# Table of electron affinity and minimum direct gap for films with (11-20) faces

Below are the electron affinity and minimum direct gap of 7 films with (11-20) faces. They were calculated with PBE+D3(BJ). The program was CP2K 2026.2. All structures had already been relaxed with r2SCAN. This is a different method from the one used for the values.

| crystal | crystal structure | film | electron affinity (eV) | minimum direct gap (eV) |
|---|---|---|---|---|
| MgSe(11-20) | wurtzite | 4.2 Å | 3.199 | 3.312 |
| Cd3Hg2Se2S3(11-20) | R3m | 4.3 Å | 3.828 | 1.774 |
| Ga2SbAs(11-20) | P3m1 | 4.2 Å | 3.743 | 1.552 |
| AlGa2AsP2(11-20) | P3m1 | 7.9 Å | 4.182 | 1.528 |
| AlGa4As5(11-20) | R3m | 8.0 Å | 3.814 | 1.434 |
| Mg2Hg2SeS3(11-20) | R3m | 10.5 Å | 4.483 | 1.402 |
| Cd2Hg2Te3Se(11-20) | R3m | 6.9 Å | 3.985 | 1.143 |

Mg2Hg2SeS3(11-20) has the largest electron affinity in the table, at 4.483 eV. MgSe(11-20) has the smallest, at 3.199 eV. The table shows a tendency. The minimum direct gap mostly falls as the electron affinity grows. Cd3Hg2Se2S3(11-20) and Ga2SbAs(11-20) go against this tendency. The electron affinity of Cd3Hg2Se2S3(11-20) is larger, at 3.828 eV against 3.743 eV. Yet its minimum direct gap is larger, at 1.774 eV against 1.552 eV.